# Results for crystals of space group Im-3m: bulk modulus and lattice parameter a

The following table holds bulk modulus and lattice parameter a of 7 crystals of space group Im-3m, as computed with HSE06 in the unnamed plane-wave code. Unlike the other columns, the mean atomic mass is read off the formula rather than computed.

| crystal | bulk modulus (GPa) | a (Å) | mean atomic mass (u) |
|---|---|---|---|
| Al3Ni4Ge | 175.55 | 5.736 | 48.5 |
| AlNi4Ge3 | 159.16 | 5.796 | 60.0 |
| MnNi4Ge3 | 163.58 | 5.818 | 63.4 |
| GaNi4Ge3 | 156.64 | 5.818 | 65.3 |
| HfV3Co4 | 159.08 | 5.990 | 70.9 |
| InNi4Ge3 | 144.39 | 5.951 | 70.9 |
| Hf3VCo4 | 138.16 | 6.280 | 102.8 |

The table shows the lattice parameter a mostly following the mean atomic mass: higher mean atomic mass, larger lattice parameter a. Down one group of the periodic table the lattice parameter a increases step by step: AlNi4Ge3 5.796 Å, GaNi4Ge3 5.818 Å, InNi4Ge3 5.951 Å.